### Films with (11-20) faces: band gap, electron affinity and ionisation energy

Using GPAW 26.7.0 at the HSE06@PBE level, the band gap, electron affinity and ionisation energy were obtained for 9 films with (11-20) faces. They are listed below. The geometries used here come from relaxations with PBEsol.

| crystal | crystal structure | film | band gap (eV) | electron affinity (eV) | ionisation energy (eV) |
|---|---|---|---|---|---|
| AlGaInP3(11-20) | P3m1 | 7.9 Å | 2.015 | 3.88 | 5.892 |
| Ga2AsP(11-20) | P3m1 | 7.8 Å | 2.172 | 3.55 | 5.721 |
| MgZnHgTe3(11-20) | P3m1 | 9.0 Å | 2.197 | 3.56 | 5.753 |
| Al2SbAs(11-20) | P3m1 | 4.2 Å | 2.334 | 3.49 | 5.821 |
| Al2InP3(11-20) | P3m1 | 4.0 Å | 2.861 | 3.43 | 6.290 |
| LiInS2(11-20) | – | 8 Å, S at the surface | 3.486 | 3.59 | 7.080 |
| BaCaS2(11-20) | R-3m | 4.2 Å | 3.624 | 1.50 | 5.120 |
| MgZnO2(11-20) | R3m | 4.9 Å | 3.765 | 3.16 | 6.923 |
| YAlO3(11-20) | R-3c | 10.5 Å | 5.798 | 2.03 | 7.831 |

Where the band gap is larger, the electron affinity is mostly smaller. Compare LiInS2(11-20) with Ga2AsP(11-20): the band gap is 3.486 eV and 2.172 eV respectively, so LiInS2(11-20) has the larger band gap, yet its electron affinity is larger (3.59 eV against 3.55 eV). The mean band gap is 2.349 eV over the 3 crystals that contain phosphorus and 3.534 eV over the remainder.